### The calculated density of states near the Fermi level and formation energy of a set of crystals that contain zinc

Using PBE in CP2K 2026.2, we calculated the density of states near the Fermi level and formation energy of 14 crystals that contain zinc, and the results are collected in the table below. Mean atomic masses come straight from the formulae rather than from the calculations.

```
crystal      structure  mean atomic mass (u)  DOS within 0.2 eV of the Fermi level (states/eV per atom)  formation energy (eV/atom)
ZnGa8Pt           C222                    82                                                      0.391                       -0.13
ZnPt         CsCl type                   130                                                      0.490                       -0.50
ZnCo3C           Pm-3m                    51                                                      0.707                        0.00
Zr4ZnPbC2        P-6m2                    83                                                      0.537                       -0.65
ZnFeCo2         P4/mmm                    60                                                      0.825                       -0.04
Zn3Cd3Te2C2       Cmm2                    81                                                      0.240                        0.43
YTaZnRe          F-43m                   130                                                      0.727                        0.09
LiZn2Tl         I4/mmm                    86                                                      0.319                       -0.01
ZnIr3N           Pm-3m                   131                                                      0.763                        0.53
Mg3ZnIn2         P-62m                    61                                                      0.369                       -0.01
Zn2Ga2Au          Ccc2                    93                                                      0.306                       -0.06
Zn2SnTe3        I4/mmm                   105                                                      0.309                       -0.18
Zn7Cu3              C2                    65                                                      0.248                       -0.06
Li2ZnAg4Pb        R-3m                    90                                                      0.275                       -0.16
```

ZnFeCo2 has the highest density of states near the Fermi level in the table, 0.825 states/eV per atom, and Zn3Cd3Te2C2 the lowest density of states near the Fermi level, 0.240 states/eV per atom. There is no obvious pattern linking the density of states near the Fermi level to the formation energy in this set.

Not all of these crystals have necessarily been made, and calculations like these cannot show whether they can be. Some exist only in theory.